# Crystals of two elements: net spin moment per atom, density of states near the Fermi level and degree of spin polarisation near the Fermi level

The table below lists the net spin moment per atom, density of states near the Fermi level and degree of spin polarisation near the Fermi level of 8 crystals of two elements. I calculate all values with PBE in FLEUR. For the structures, I rely on relaxations done with PBEsol before the present calculations.

| crystal | net moment per atom (μB) | DOS within 0.2 eV of the Fermi level (states/eV per atom) | degree of spin polarisation (%) |
|---|---|---|---|
| AlCo (P-3m1) | 0.721 | 0.83 | 47.92 |
| FeAs (NiAs type) | 0.441 | 0.85 | 31.84 |
| CoIr2 (CdI2 type) | 0.527 | 1.05 | 14.82 |
| InCo (R-3m) | 0.406 | 0.85 | 56.86 |
| CeMg2 (cubic Laves) | 0.365 | 2.61 | 65.14 |
| TiCo3 (I4/mmm) | 0.725 | 1.24 | 59.22 |
| CoAg (CsCl type) | 0.813 | 1.10 | 73.76 |
| CoGe (R-3m) | 0.071 | 0.83 | 14.10 |

On the whole, the density of states near the Fermi level rises with the degree of spin polarisation near the Fermi level: where the degree of spin polarisation near the Fermi level is higher, the density of states near the Fermi level tends to be higher too. Against this tendency, AlCo has a higher degree of spin polarisation near the Fermi level than CoIr2 (47.92 % against 14.82 %) and yet a lower density of states near the Fermi level (0.83 states/eV per atom against 1.05 states/eV per atom).